Each row gives the calculated maximum atomic spin moment, gap between filled and empty levels, change in volume per atom and distance to the site's neighbours of one of 8 point defects in crystals that contain nitrogen (r2SCAN+rVV10, the unnamed code).

\begin{tabular}{lrrrrrr}
\hline
crystal & crystal structure & defect & max. spin moment of an atom (μB) & gap between filled and empty levels (eV) & change in volume (\%) & mean distance to neighbours (Å) \\
\hline
GaN & zinc blende & 3.7\% Cr & 2.420 & 0.0 & 0.20 & 1.948 \\
AlN & zinc blende & Li-doped, cell of 54 atoms & 0.322 & 0.0 & 0.63 & 2.049 \\
YGa2N3 & P3m1 & Zn-doped, cell of 24 atoms & 0.194 & 0.0 & 0.47 & 2.065 \\
Ge3N4 & P6\_3/m & 8.33\% Ni & 1.854 & 0.1 & 0.62 & 1.857 \\
AlIn3N4 & P-43m & Fe-doped, cell of 32 atoms & 3.609 & 0.4 & 0.72 & 1.979 \\
AlGa2In3N6 & P3m1 & Fe-doped, cell of 36 atoms & 3.592 & 0.4 & 0.19 & 2.007 \\
Si3N4 & P6\_3/m & Mn-doped, cell of 42 atoms & 2.408 & 0.5 & 1.02 & 1.832 \\
BN & P-6m2 & 5.56\% C & 0.228 & 1.0 & 0.75 & 1.503 \\
\hline
\end{tabular}

Where the gap between filled and empty levels is larger, the distance to the site's neighbours tends to be smaller. Fe-doped AlGa2In3N6 goes against this: its gap between filled and empty levels is larger than that of GaN with 3.7% Cr (0.4 eV against 0.0 eV), yet its distance to the site's neighbours is larger (2.007 Å against 1.948 Å).